The distance to the site's neighbours, change in volume per atom and maximum atomic spin moment given here for 8 point defects in crystals that contain germanium are calculated values, obtained with PBEsol in VASP.

| crystal | crystal structure | defect | mean distance to neighbours (Å) | change in volume (%) | max. spin moment of an atom (μB) |
|---|---|---|---|---|---|
| MnTl2GeTe4 | I-42m | Sn-doped, cell of 32 atoms | 2.79 | 0.9 | 4.1 |
| CdCu2GeSe4 | I-42m | Co-doped, cell of 32 atoms | 2.33 | 0.0 | 1.7 |
| LaCo2Ge2 | I4/mmm | 25% Bi | 2.56 | 8.0 | 0.7 |
| Si3GeO8 | Cmmm | Ag-doped, cell of 48 atoms | 1.99 | 3.0 | 0.4 |
| SiGeN2O | P2_1 | 16.7% As | 2.33 | 2.6 | 0.4 |
| Si5GeN8 | Pm | 12.5% C | 1.82 | 2.6 | 0.3 |
| GeO2 | P3_221 | 16.7% Bi | 2.13 | 6.5 | 0.3 |
| Si2Ge3SnN8 | R3m | Al-doped, cell of 28 atoms | 2.01 | 1.1 | 0.1 |

- As a rule, crystals whose distance to the site's neighbours is larger also have a larger maximum atomic spin moment.
- One departure is seen for GeO2 with 16.7% Bi, whose distance to the site's neighbours of 2.13 Å is larger than the 1.99 Å of Ag-doped Si3GeO8, while its maximum atomic spin moment of 0.3 μB is smaller than the 0.4 μB of Ag-doped Si3GeO8.
- Values of maximum atomic spin moment extend from 0.1 μB, calculated for Al-doped Si2Ge3SnN8, up to 4.1 μB, calculated for Sn-doped MnTl2GeTe4.
- The mean maximum atomic spin moment is 0.3 μB among the 4 crystals that contain silicon and 1.7 μB among the others.